# Density of states near the Fermi level, mean nearest-neighbour distance, work function and surface energy of films with (10-10) faces

I calculated the density of states near the Fermi level, mean nearest-neighbour distance, work function and surface energy of 9 films with (10-10) faces with PBEsol, using the unnamed code, and collected the results in the table below.

```
crystal           crystal structure    film  DOS within 0.2 eV of the Fermi level (states/eV per atom)  mean nearest-neighbour distance (Å)  work function (eV)  surface energy (J/m²)
Zn2Ag(10-10)               P6_3/mmc   8.8 Å                                                       0.39                                2.562                 4.4                  1.058
Ti3In3Ir2(10-10)              P-62m  12.6 Å                                                       0.59                                2.651                 4.2                  1.989
Nb2Al3Ni(10-10)            P6_3/mmc   8.9 Å                                                       0.66                                2.553                 4.1                  2.296
MnAl2Si(10-10)             P6_3/mmc   6.9 Å                                                       0.61                                2.453                 4.4                  2.361
Ta2N(10-10)                   P-31m  13.7 Å                                                       0.57                                2.106                 4.1                  3.182
Ag2Pd7(10-10)                 P-31m   8.3 Å                                                       1.60                                2.677                 4.8                  1.757
TiGaNi(10-10)                 P-62m   5.8 Å                                                       1.19                                2.454                 4.3                  2.458
ZrS(10-10)                NiAs type  11.6 Å                                                       0.54                                2.559                 3.8                  1.350
FePd(10-10)                    R-3m   4.6 Å                                                       0.77                                2.458                 4.7                  1.951
```

Of all the crystals here, Ta2N(10-10) has the highest surface energy (3.182 J/m²) and Zn2Ag(10-10) the lowest surface energy (1.058 J/m²). As a rule, the surface energy is lower where the mean nearest-neighbour distance is larger, though not in every case. Compare Ti3In3Ir2(10-10) with ZrS(10-10). With 2.651 Å against 2.559 Å, Ti3In3Ir2(10-10) has a larger mean nearest-neighbour distance, yet its surface energy of 1.989 J/m² is higher than the 1.350 J/m² of ZrS(10-10). Nb2Al3Ni(10-10) and ZrS(10-10) show how far apart the surface energy can be at nearly equal mean nearest-neighbour distance: 2.553 Å and 2.559 Å for the mean nearest-neighbour distance, 2.296 J/m² and 1.350 J/m² for the surface energy.